Maximum shift of a host atom, defect formation energy and outward shift of the neighbours for a set of zinc vacancies

For 12 zinc vacancies, the maximum shift of a host atom, defect formation energy and outward shift of the neighbours were calculated with PBE, using VASP. The values are collected below.

| crystal | crystal structure | defect | max. shift of a host atom (Å) | defect formation energy (eV) | mean outward shift of neighbours (Å) |
|---|---|---|---|---|---|
| MgZn2O3 | Cm | Zn vacancy (site 2 of 4), cell of 35 atoms | 0.3 | 5.532 | 0.24 |
| MgZn5O6 | P3m1 | Zn vacancy (site 3 of 5), cell of 35 atoms | 0.4 | 5.365 | 0.29 |
| Zn3CdO4 | P3m1 | Zn vacancy (site 3 of 3), cell of 31 atoms | 0.2 | 5.080 | 0.21 |
| MgZn3HgS5 | R3m | Zn vacancy (site 2 of 3), cell of 29 atoms | 0.1 | 4.118 | 0.07 |
| ZnS | P6_3mc | Zn vacancy (site 2 of 2), cell of 31 atoms | 0.1 | 4.017 | −0.03 |
| MgZnSe2 | P3m1 | Zn vacancy (site 1 of 3), cell of 35 atoms | 0.2 | 3.627 | 0.08 |
| Zn3TeSeS | P3m1 | Zn vacancy (next to 3 S and 1 Se), cell of 35 atoms | 0.2 | 3.099 | 0.10 |
| ZnCd3Te2Se2 | Cmm2 | Zn vacancy, cell of 31 atoms | 0.3 | 2.700 | −0.12 |
| ZnO | R3m | Zn vacancy, +1% biaxial strain in the (111) plane, cell of 31 atoms | 0.2 | 2.388 | 0.22 |
| ZnCdTe2 | R3m | Zn vacancy, cell of 27 atoms | 0.3 | 2.361 | −0.09 |
| ZnSe | wurtzite | Zn vacancy, +2% biaxial strain in the (0001) plane, cell of 35 atoms | 0.1 | 1.913 | −0.04 |
| ZnTe | Imm2 | Zn vacancy, −3% biaxial strain in the (110) plane, cell of 31 atoms | 0.3 | 1.132 | −0.22 |

The outward shift of the neighbours and the defect formation energy tend to go together. A larger outward shift of the neighbours usually comes with a higher defect formation energy. The Zn vacancy in ZnO and the Zn vacancy in MgZn3HgS5 go the other way. Although the outward shift of the neighbours of the Zn vacancy in ZnO is larger (0.22 Å versus 0.07 Å), its defect formation energy of 2.388 eV is lower than the 4.118 eV found for the Zn vacancy in MgZn3HgS5. The outward shift of the neighbours ranges from −0.22 Å for the Zn vacancy in ZnTe up to 0.29 Å for the Zn vacancy in MgZn5O6. Averaged over the 4 crystals that contain oxygen, the outward shift of the neighbours is 0.24 Å. Over the rest it is −0.03 Å.